### Arsenic-doped crystals: maximum atomic spin moment and maximum gap near the Fermi level

All the values in the table below come from calculations, not measurements: HSE06 in VASP was used to work out the maximum atomic spin moment and maximum gap near the Fermi level of 16 arsenic-doped crystals. These calculations start from crystal structures that had been relaxed with another method, namely r2SCAN.

```
crystal,crystal structure,defect,max. spin moment of an atom (μB),max. gap near the Fermi level (eV)
MnCN2,R-3m,"As-doped, cell of 32 atoms",4.55,2.536
BiFeO3,R3c,"As-doped, cell of 40 atoms",4.13,1.891
CaO,rock salt,"As-doped, cell of 32 atoms",0.37,3.252
GaInO3,P6_3/mmc,"As-doped, cell of 30 atoms",0.35,0.758
ZnS,P6_3mc,"As-doped, cell of 48 atoms",0.34,1.387
CsLaS2,R-3m,"As-doped, cell of 28 atoms",0.34,1.278
ScIn3S6,R3,"As-doped, cell of 30 atoms",0.34,0.957
ZnO,zinc blende,"As-doped, cell of 32 atoms",0.30,1.902
ZnAg2SiS4,Pc,"As-doped, cell of 32 atoms",0.29,1.463
AlCuO2,P6_3/mmc,"As-doped, cell of 32 atoms",0.23,1.142
ZnTe,zinc blende,"As-doped, cell of 54 atoms",0.23,1.237
CdHgS2,R3m,"As-doped, cell of 28 atoms",0.17,0.563
Si3Ge,P3m1,"As-doped, cell of 36 atoms",0.03,0.702
La3SO3,R-3,"As-doped, cell of 28 atoms",0.03,0.787
Sr3SiO,Pnma,"As-doped, cell of 40 atoms",0.02,0.546
Ca3SnO,Pm-3m,"As-doped, cell of 40 atoms",0.01,0.218
```

The largest maximum gap near the Fermi level in this table is that of As-doped CaO, 3.252 eV, while the smallest is that of As-doped Ca3SnO, 0.218 eV. Broadly speaking, where the maximum gap near the Fermi level is larger, the maximum atomic spin moment is larger as well. Compared with As-doped GaInO3, As-doped ZnAg2SiS4 has the larger maximum gap near the Fermi level (1.463 eV against 0.758 eV), yet its maximum atomic spin moment of 0.29 μB is smaller than the 0.35 μB of As-doped GaInO3. Compare As-doped BiFeO3 with As-doped ZnO. Their maximum gap near the Fermi level is almost identical, at 1.891 eV and 1.902 eV, yet the maximum atomic spin moment is 4.13 μB for As-doped BiFeO3 and 0.30 μB for As-doped ZnO.